## Maximum shift of a host atom and outward shift of the neighbours of point defects in crystals that contain silicon

Below, the table shows the maximum shift of a host atom and outward shift of the neighbours of 11 point defects in crystals that contain silicon, as we calculate them with PET-OMat-S in UPET 0.3.1.

| crystal | crystal structure | defect | max. shift of a host atom (Å) | mean outward shift of neighbours (Å) |
|---|---|---|---|---|
| YIr2Si2 | P4/nmm | Y-on-Ir antisite (5-fold site), cell of 30 atoms | 0.41 | 0.33 |
| Si4GeC | P3m1 | Si-on-C antisite, cell of 24 atoms | 0.33 | 0.26 |
| CoCu2SiS4 | I-42m | Si vacancy, cell of 31 atoms | 0.15 | 0.07 |
| Si3Ge4Sn3 | R3m | Ge-on-Si antisite (next to 1 Ge and 3 Si), cell of 30 atoms | 0.06 | 0.06 |
| MgSiP2 | I-42d | Si-on-P antisite, cell of 32 atoms | 0.09 | 0.04 |
| GeSiC2 | P-4m2 | C vacancy (next to 4 Si), cell of 31 atoms | 0.04 | 0.03 |
| Ti4Si3Ge | P2/m | Si vacancy (site 2 of 3), cell of 31 atoms | 0.09 | -0.01 |
| TiSi | Cmmm | Si-on-Ti antisite, cell of 32 atoms | 0.22 | -0.01 |
| Co2NiSi6 | Immm | Co-on-Ni antisite, cell of 36 atoms | 0.03 | -0.02 |
| CoNiSi2 | Pmm2 | Ni vacancy, cell of 31 atoms | 0.04 | -0.03 |
| HfTa2Si6 | C222 | Ta-on-Hf antisite, cell of 36 atoms | 0.05 | -0.03 |

Crystals with a larger maximum shift of a host atom tend to have a larger outward shift of the neighbours as well. The Si-on-Ti antisite in TiSi does not follow this trend. Its maximum shift of a host atom is larger than that of the Ge-on-Si antisite in Si3Ge4Sn3 (0.22 Å against 0.06 Å), but its outward shift of the neighbours is smaller (-0.01 Å against 0.06 Å).